## Computed values of volume per atom, formation energy and density for crystals that contain silicon

For 10 crystals that contain silicon, the volume per atom, formation energy and density given below were calculated with PBE, using VASP 6.6.1. Values of the mean atomic mass were not calculated but follow from the composition stated in the formula.

| crystal | structure | volume per atom (Å³) | formation energy (eV/atom) | density (g/cm³) | mean atomic mass (u) |
|---|---|---|---|---|---|
| CoPtSi | P6_3/mmc | 12.6 | −0.4122 | 12.4 | 94.0 |
| Ni3PtSiGe3 | Pm | 14.2 | −0.3902 | 9.0 | 77.1 |
| ZrHfSi4 | Pmma | 16.6 | −0.6140 | 6.4 | 63.7 |
| CoPtMo2Si8 | P2/m | 15.2 | −0.1864 | 6.1 | 55.9 |
| ZrTiSiGe | Pm | 17.0 | −0.7513 | 5.9 | 60.0 |
| Cu2SiAsP | P4mm | 16.5 | 0.1911 | 5.3 | 52.2 |
| SiGe3Sn2 | Cm | 27.1 | 0.0562 | 4.9 | 80.6 |
| ZnSiSb2 | P3m1 | 28.6 | 0.1111 | 4.9 | 84.2 |
| Si3GeSn4 | Cm | 28.3 | 0.1317 | 4.6 | 79.0 |
| SrCaAl4Si4 | P2/m | 22.0 | −0.2972 | 2.6 | 34.8 |

- Of the crystals listed, ZnSiSb2 has the largest volume per atom (28.6 Å³) and CoPtSi the smallest (12.6 Å³).
- The volume per atom tends to fall as the density rises across the table.
- Although ZnSiSb2 has a higher density than SrCaAl4Si4 (4.9 g/cm³ and 2.6 g/cm³), its volume per atom of 28.6 Å³ is larger than the 22.0 Å³ of SrCaAl4Si4.
- The higher density of ZnSiSb2 relative to SrCaAl4Si4, despite its larger volume per atom, follows from its mean atomic mass: 84.2 u for ZnSiSb2 compared with 34.8 u for SrCaAl4Si4.
- The mean volume per atom is 14.0 Å³ for the 3 crystals that contain platinum and 22.3 Å³ for the rest.

PBE usually gives volumes slightly larger than measured ones, and densities correspondingly slightly too low.